We used GPAW 26.7.0 with r2SCAN to calculate the formation energies of 10 crystals of three elements. The table shows what came out. Unlike the other columns, the mean atomic mass is taken from the formula and not from the calculations.

| crystal | mean atomic mass (u) | formation energy (eV/atom) |
|---|---|---|
| RuPbO3 (I4/mcm) | 71.25 | −1.1198 |
| VW3Si8 (Cmmm) | 68.93 | −0.3286 |
| CdHg3As8 (C222) | 109.46 | −0.0267 |
| ScInAu2 (Heusler) | 138.43 | −0.7117 |
| Al6CoAg (P-6m2) | 41.09 | −0.0012 |
| NbRuO4 (Pmn2_1) | 43.00 | −2.0883 |
| Nb2W3Mo3 (R-3m) | 128.15 | −0.0641 |
| Na2Hf3Cl8 (R3m) | 66.54 | −1.7570 |
| HfMo3N4 (P-3m1) | 65.30 | −0.6959 |
| Al6Sb5As (Cm) | 70.47 | −0.3197 |

For these crystals, the mean atomic mass does not follow the formation energy in any obvious way. Of all the crystals in the table, Al6CoAg has the highest formation energy (−0.0012 eV/atom) and NbRuO4 the lowest (−2.0883 eV/atom).